Minimum direct gap, electron affinity, ionisation energy and surface energy computed for films with (110) faces

For 11 films with (110) faces we calculated the minimum direct gap, electron affinity, ionisation energy and surface energy with PBEsol, using VASP 6.6.1, and the results are collected in the table below.

| crystal | crystal structure | film | minimum direct gap (eV) | electron affinity (eV) | ionisation energy (eV) | surface energy (J/m²) |
|---|---|---|---|---|---|---|
| CuI(110) | zinc blende | 10.6 Å | 1.564 | 3.12 | 4.7 | 0.161 |
| InCuTe2(110) | I-42d | 8.7 Å | 0.803 | 3.94 | 4.7 | 0.368 |
| ZnSe(110) | zinc blende | 17.9 Å | 1.562 | 4.08 | 5.6 | 0.413 |
| Mg2P2O7(110) | C2/m | 15.0 Å | 5.042 | 2.36 | 7.4 | 0.537 |
| LaTaO4(110) | Cmc2_1 | 3.8 Å | 4.280 | 1.74 | 6.0 | 0.758 |
| AlAs(110) | zinc blende | 6.0 Å | 0.520 | 5.15 | 5.4 | 0.864 |
| GaInP2(110) | Pmn2_1 | 7.1 Å | 1.067 | 3.46 | 4.4 | 0.991 |
| Ba2MgSO6(110) | Fm-3m | 11.0 Å | 1.248 | 3.81 | 5.1 | 1.062 |
| ScAlN2(110) | P4/mmm | 6.4 Å | 1.276 | 2.35 | 3.6 | 1.188 |
| AlGaO3(110) | C2/m | 5.8 Å | 3.143 | 4.09 | 7.1 | 1.239 |
| HfSnO4(110) | I4_1md | 4.8 Å | 2.344 | 5.47 | 7.8 | 1.342 |

The highest ionisation energy in the table belongs to HfSnO4(110), at 7.8 eV, while ScAlN2(110) has the lowest, at 3.6 eV. On the whole, crystals with a larger minimum direct gap also tend to have a higher ionisation energy, although the trend is not without exceptions. A counterexample is ScAlN2(110), whose minimum direct gap (1.276 eV) is larger than that of AlAs(110) (0.520 eV) but whose ionisation energy (3.6 eV) is lower than the value for AlAs(110) (5.4 eV). For the 5 crystals that contain oxygen, the mean ionisation energy comes to 6.7 eV, and for the rest it comes to 4.7 eV.